Exercise: densities of states near the Fermi level of crystals of space group Pmm2

Below are 17 crystals of space group Pmm2. Their densities of states near the Fermi level were computed at the revPBE level with GPAW. The crystal structures were relaxed beforehand with PBE. The mean atomic mass is not a calculated result. It follows directly from the chemical formula.

| crystal | mean atomic mass (u) | DOS within 0.2 eV of the Fermi level (states/eV per atom) |
|---|---|---|
| KYPt2Bi2 | 156.0 | 0.30 |
| Hg4Te2SeS | 146.1 | 0.50 |
| Cd3Pt3SnSb | 145.4 | 0.31 |
| Zr3Ta3Sb2 | 132.5 | 1.18 |
| KYPt2Sb2 | 126.9 | 0.34 |
| Ag5AuSn2 | 121.7 | 0.30 |
| Ag5PdSn2 | 110.4 | 0.29 |
| CdPbSeS | 107.7 | 0.04 |
| CuAg5Sn2 | 105.0 | 0.29 |
| NiAg5Sn2 | 104.4 | 0.36 |
| Cu3Ag3Sn2 | 94.0 | 0.28 |
| TaSiSnC | 84.9 | 0.57 |
| Ni4BiAs3 | 83.6 | 0.63 |
| Ti2TaVSi4 | 55.0 | 0.61 |
| TiVCo2 | 54.2 | 1.24 |
| AlGaAsN | 46.4 | 0.15 |
| Ti2NbVSi4 | 44.0 | 0.62 |

Of all the crystals, TiVCo2 has the highest density of states near the Fermi level, with 1.24 states/eV per atom. At the other end stands CdPbSeS, with 0.04 states/eV per atom. Sorting by the density of states near the Fermi level does not put the mean atomic mass in any clear order. The two quantities appear unrelated here. Of the crystals in the table, 3 contain vanadium. Their average density of states near the Fermi level is 0.82 states/eV per atom. For the remaining crystals the average is 0.40 states/eV per atom.

These results do not show which crystals can actually be made. Some of the crystals are known only from calculations.